# Crystals of space group Imm2 compared by effective electron mass and band gap

Below are LAK values of effective electron mass and band gap for 8 crystals of space group Imm2, obtained with VASP 6.6.1. Before these calculations, each structure was relaxed with PBEsol. Some of these crystals exist only on paper, and calculations of this kind do not show whether all can be made.

| crystal | electron mass (mₑ) | band gap (eV) |
|---|---|---|
| ZrHfTiSiO8 | 1.5 | 2.85 |
| AlIn2N3 | 0.2 | 1.29 |
| MgZn2O3 | 0.3 | 2.20 |
| AlGa2N3 | 0.2 | 3.38 |
| In5As3P2 | 0.1 | 0.97 |
| Mg3TeSeS | 0.3 | 2.85 |
| Ga2In3As3P2 | 0.1 | 1.06 |
| MgZn2Se3 | 0.2 | 2.79 |

Crystals with a larger band gap mostly have a larger effective electron mass as well. AlGa2N3 and MgZn2O3 run against this trend. The band gap of AlGa2N3 is larger (3.38 eV against 2.20 eV), but its effective electron mass is smaller (0.2 mₑ against 0.3 mₑ).